The table lists the effective hole mass, minimum direct gap and effective electron mass of 11 crystals that contain tellurium, calculated with WC in GPAW. The crystal structures had been relaxed beforehand with r2SCAN. No calculation is needed for the mean atomic mass, which follows from the formula.

| crystal | structure | hole mass (mₑ) | minimum direct gap (eV) | electron mass (mₑ) | mean atomic mass (u) |
|---|---|---|---|---|---|
| CsAu3Te2 | P-3m1 | 1.0 | 2.3 | 0.296 | 163.2 |
| Cd2Pb2Te3Se | P3m1 | 0.9 | 1.2 | 0.234 | 137.6 |
| ZnPbTeSe | P3m1 | 0.4 | 0.9 | 0.380 | 119.8 |
| Cd4Te3Se | Pmm2 | 0.1 | 0.4 | 0.044 | 113.9 |
| AlGaAg2Te4 | I-4 | 0.2 | 0.6 | 0.070 | 102.9 |
| InCu2BTe4 | I-4 | 0.1 | 0.6 | 0.067 | 95.4 |
| Zn4Te3Se | P-4m2 | 0.2 | 1.0 | 0.078 | 90.4 |
| Zn3Te2Se | Imm2 | 0.2 | 1.0 | 0.080 | 88.4 |
| Ca4Te3Se | P-4m2 | 1.4 | 2.4 | 0.274 | 77.8 |
| Mg4Te3Se | P-4m2 | 0.4 | 2.1 | 0.186 | 69.9 |
| KTeCN | Pbcm | 1.6 | 2.9 | 0.832 | 48.2 |

Crystals with a larger effective hole mass tend to have a larger minimum direct gap as well. A counterexample is ZnPbTeSe, whose effective hole mass of 0.4 mₑ is larger than the 0.2 mₑ of Zn4Te3Se, while its minimum direct gap, 0.9 eV, is smaller than the 1.0 eV found for Zn4Te3Se.